Calculations with SevenNet-0 in SevenNet 0.13.0 gave the elastic constant C33, elastic constant C13 and lattice parameter a shown here. The set covers 6 crystals of space group R3 that contain arsenic.

| crystal | C33 (GPa) | C13 (GPa) | a (Å) |
|---|---|---|---|
| Al6AsP5 | 146 | 56.6 | 6.7843 |
| Ga6AsP5 | 127 | 47.0 | 6.7817 |
| In3AsO6 | 108 | 62.3 | 5.6286 |
| Ga5InAs6 | 103 | 33.2 | 7.1203 |
| Li2NbAsO6 | 94 | 14.8 | 5.1276 |
| In6AsP5 | 86 | 34.8 | 7.3254 |

The lattice parameter a spans from 5.1276 Å for Li2NbAsO6 to 7.3254 Å for In6AsP5. Plotted against the lattice parameter a, the elastic constant C33 shows no clear pattern. One element changes down a group: Al6AsP5 6.7843 Å, Ga6AsP5 6.7817 Å, In6AsP5 7.3254 Å. The lattice parameter a does not move in one direction throughout. Mean lattice parameter a: 6.9638 Å for the 3 crystals that contain phosphorus, 5.9588 Å for the others.